For 8 crystals of space group P-3m1 that contain tin we calculated the shear modulus and bulk modulus with PBEsol, using VASP. The results are collected in the table below.

```json
[
  {"crystal": "CdAuSn2", "shear modulus (GPa)": 17.7, "bulk modulus (GPa)": 63},
  {"crystal": "Y3Mg2Sn", "shear modulus (GPa)": 28.4, "bulk modulus (GPa)": 54},
  {"crystal": "Cd2SnS3", "shear modulus (GPa)": 31.0, "bulk modulus (GPa)": 75},
  {"crystal": "CuPdSn2", "shear modulus (GPa)": 33.8, "bulk modulus (GPa)": 105},
  {"crystal": "ZnNiSn2", "shear modulus (GPa)": 39.7, "bulk modulus (GPa)": 88},
  {"crystal": "Si2Sn", "shear modulus (GPa)": 41.9, "bulk modulus (GPa)": 68},
  {"crystal": "CoAuSn2", "shear modulus (GPa)": 47.9, "bulk modulus (GPa)": 120},
  {"crystal": "Mg4ZnSnO6", "shear modulus (GPa)": 70.2, "bulk modulus (GPa)": 150}
]
```

The highest bulk modulus in the table belongs to Mg4ZnSnO6, and the lowest bulk modulus belongs to Y3Mg2Sn. In most rows, a higher bulk modulus is paired with a higher shear modulus. Treat this as a tendency, not a rule. A counterexample: CuPdSn2 (bulk modulus 105 GPa, shear modulus 33.8 GPa) and Si2Sn (bulk modulus 68 GPa, shear modulus 41.9 GPa). The bulk modulus of CuPdSn2 is higher, yet its shear modulus is lower.